### Table of mean nearest-neighbour distance and minimum direct gap for films that contain aluminium

Here we compare 13 films that contain aluminium. We calculate their mean nearest-neighbour distance and minimum direct gap with PBEsol, using GPAW.

```
crystal         crystal structure   film  mean nearest-neighbour distance (Å)  minimum direct gap (eV)
AlGa2Sb3(100)                Imm2  4.3 Å                                 2.61                      1.3
AlCuTe2(110)                I-42d  8.5 Å                                 2.54                      1.2
AlInAs2(11-20)                R3m  6.2 Å                                 2.49                      0.5
Al2BiAs(11-20)               P3m1  4.2 Å                                 2.49                      1.6
AlGaInAs3(010)               Imm2  8.2 Å                                 2.48                      1.2
Al4GaAs5(010)                  Cm  6.0 Å                                 2.45                      0.6
AlIn2P3(100)                I-4m2  6.1 Å                                 2.45                      0.8
Al2GaAs3(100)                Imm2  4.0 Å                                 2.40                      1.9
Al2AsP(11-20)                P3m1  9.8 Å                                 2.37                      1.7
AlGeP(11-20)                 P3m1  9.8 Å                                 2.37                      0.4
AlInTeC(11-20)                R3m  7.1 Å                                 2.20                      0.6
Al2PN(11-20)                  R3m  5.2 Å                                 1.97                      0.8
AlInO3(11-20)                 R3m  9.7 Å                                 1.90                      1.5
```

Across the table, the mean nearest-neighbour distance and the minimum direct gap vary without a clear pattern between them.